**Log entry: formation energies of crystals of three elements**

Calculated values, RPA@r2SCAN in VASP 6.6.1: formation energies for 10 crystals of three elements, one row per crystal. The structures are not relaxed at this level. I took them from an r2SCAN relaxation done beforehand. The mean atomic mass is fixed by the formula, so it is not part of the calculated results.

```
crystal                formation energy (eV/atom)  mean atomic mass (u)
SrMg2O3 (Immm)                              −2.99                 30.70
SrCdO2 (P4/mmm)                             −2.10                 58.01
ZrTiN2 (P-6m2)                              −1.67                 41.78
MnPdO2 (R-3m)                               −1.34                 48.34
AlCuS2 (P6_3/mmc)                           −1.01                 38.66
ZnPtO2 (R-3m)                               −0.83                 73.11
LiAlTe2 (P3m1)                              −0.77                 72.28
NbAl5Ir2 (I4/mmm)                           −0.68                 76.53
HfInAu (half-Heusler)                       −0.41                163.43
BaSrSi (half-Heusler)                       −0.38                 84.35
```

As a rough rule, a higher mean atomic mass comes with a higher formation energy in these crystals. I note SrCdO2 as an exception. Against AlCuS2, it has the higher mean atomic mass (58.01 u against 38.66 u), while its formation energy is lower (−2.10 eV/atom against −1.01 eV/atom). Averaged over the 4 crystals that contain oxygen, the formation energy is −1.82 eV/atom. For the rest it is −0.82 eV/atom.